For 10 point defects in crystals that contain selenium, outward shift of the neighbours and maximum shift of a host atom were calculated with SevenNet-0+D3(BJ) using SevenNet 0.13.0. The results are listed below.

```
crystal      crystal structure                                                                  defect  mean outward shift of neighbours (Å)  max. shift of a host atom (Å)
Mo4SeS7                     Pm                              Mo vacancy (site 2 of 4), cell of 23 atoms                                 0.008                           0.56
WMo3SeS7                  P3m1                                       S-on-W antisite, cell of 48 atoms                                 0.066                           0.22
BiSbTe2Se                  R3m                              Te vacancy (site 2 of 4), cell of 29 atoms                                 0.080                           0.19
Bi2Sb2Se3S3                R3m                        Sb-on-S antisite (site 2 of 3), cell of 30 atoms                                 0.086                           0.18
ZnCdSeS                    R3m                                     Zn-on-Cd antisite, cell of 28 atoms                                −0.159                           0.17
GaInSeS                  P-3m1                                     In-on-Ga antisite, cell of 32 atoms                                 0.145                           0.15
W2Se3S                    P3m1                              Se vacancy (site 2 of 3), cell of 23 atoms                                −0.030                           0.10
MoSeS                   P6_3mc  Se vacancy, +1.5% biaxial strain in the (0001) plane, cell of 23 atoms                                −0.026                           0.10
Ga2TeSe                  P-6m2                                     Te-on-Se antisite, cell of 32 atoms                                 0.082                           0.09
WMoSeS3                   P3m1                                      W-on-Mo antisite, cell of 24 atoms                                 0.003                           0.01
```

The data show no consistent pattern between maximum shift of a host atom and outward shift of the neighbours.